Listed below are 11 point defects in crystals that contain yttrium together with their distance to the site's neighbours, change in volume per atom and substitution energy. These quantities were computed with SevenNet-l3i5, and the calculations were run in SevenNet.

```
crystal    crystal structure                      defect  mean distance to neighbours (Å)  change in volume (%)  substitution energy (eV)
YBiO4               I4_1/amd  Lu-doped, cell of 24 atoms                           2.3644                 −1.44                      −0.1
Y3BiO3                  C2/m   S-doped, cell of 28 atoms                           2.7079                  2.35                       2.4
YAlAsP                  Pmm2  Te-doped, cell of 32 atoms                           2.8804                  1.79                      −0.3
Y2C3N6                  C2/m  Ge-doped, cell of 33 atoms                           1.6980                  2.12                       3.0
La3YO6                  P3m1  As-doped, cell of 30 atoms                           2.8077                  7.20                       5.4
YScAlInO6                 R3  Zn-doped, cell of 40 atoms                           2.1258                  2.25                       4.9
Y2CN2O2             P6_3/mmc   B-doped, cell of 42 atoms                           1.3398                  0.51                       0.2
YPtBi           half-Heusler  Ag-doped, cell of 24 atoms                           2.9852                  0.57                       1.4
LuYO3                   P3m1  Sc-doped, cell of 30 atoms                           2.0623                 −0.65                       0.5
YTaC2                   R-3m   B-doped, cell of 28 atoms                           2.4191                  0.69                       0.6
LaYAlGaO6                 R3  Cd-doped, cell of 40 atoms                           2.2150                  5.33                       7.0
```

Crystals with a higher substitution energy generally have a larger change in volume per atom as well, although the relation is not strict. A counterexample is provided by Sc-doped LuYO3 and Te-doped YAlAsP. With a substitution energy of 0.5 eV, Sc-doped LuYO3 exceeds the −0.3 eV of Te-doped YAlAsP in this respect, yet its change in volume per atom is smaller: −0.65 %, as opposed to 1.79 % for Te-doped YAlAsP. The highest substitution energy in the table belongs to Cd-doped LaYAlGaO6, with 7.0 eV. The lowest substitution energy is that of Te-doped YAlAsP, with −0.3 eV.

The defects are neutral, and their energies correspond to the exchange of atoms with the elements in their pure form.